Results: volume per atom and formation energy for crystals of space group Imm2 that contain nitrogen

I ran MACE-MPA-0 calculations in MACE for 13 crystals of space group Imm2 that contain nitrogen and collected their volume per atom and formation energy in the table below. Unlike the other columns, the mean atomic mass follows directly from the formula.

<table>
<tr><th>crystal</th><th>volume per atom (Å³)</th><th>formation energy (eV/atom)</th><th>mean atomic mass (u)</th></tr>
<tr><td>In3SbPN</td><td>25.06</td><td>0.062</td><td>85.20</td></tr>
<tr><td>Hf2Nb3C2N3</td><td>11.44</td><td>-1.109</td><td>70.17</td></tr>
<tr><td>Zr3MoN2</td><td>15.27</td><td>-1.034</td><td>66.27</td></tr>
<tr><td>Ga2Sb3AsN4</td><td>18.32</td><td>0.163</td><td>63.57</td></tr>
<tr><td>TiMo3CN</td><td>12.32</td><td>-0.377</td><td>60.29</td></tr>
<tr><td>Hf2Ti2AlN5</td><td>10.39</td><td>-1.597</td><td>54.97</td></tr>
<tr><td>TiNbVN3</td><td>9.69</td><td>-1.246</td><td>38.96</td></tr>
<tr><td>ZrTiVN3</td><td>10.27</td><td>-1.465</td><td>38.68</td></tr>
<tr><td>Al3Ga2AsN4</td><td>13.09</td><td>-0.783</td><td>35.13</td></tr>
<tr><td>Zr3Si3N8</td><td>12.07</td><td>-1.031</td><td>33.57</td></tr>
<tr><td>YScBN3</td><td>11.81</td><td>-0.877</td><td>31.12</td></tr>
<tr><td>Al3AsN2</td><td>13.65</td><td>-0.947</td><td>30.65</td></tr>
<tr><td>SrSi6N8</td><td>12.03</td><td>-1.157</td><td>24.55</td></tr>
</table>

As a rule in this table, a larger volume per atom goes together with a higher formation energy. An exception is Zr3MoN2: its volume per atom is larger than that of TiMo3CN (15.27 Å³ against 12.32 Å³), yet its formation energy is lower (-1.034 eV/atom against -0.377 eV/atom). Ga2Sb3AsN4 has the highest formation energy in the table, 0.163 eV/atom, and Hf2Ti2AlN5 has the lowest formation energy, -1.597 eV/atom.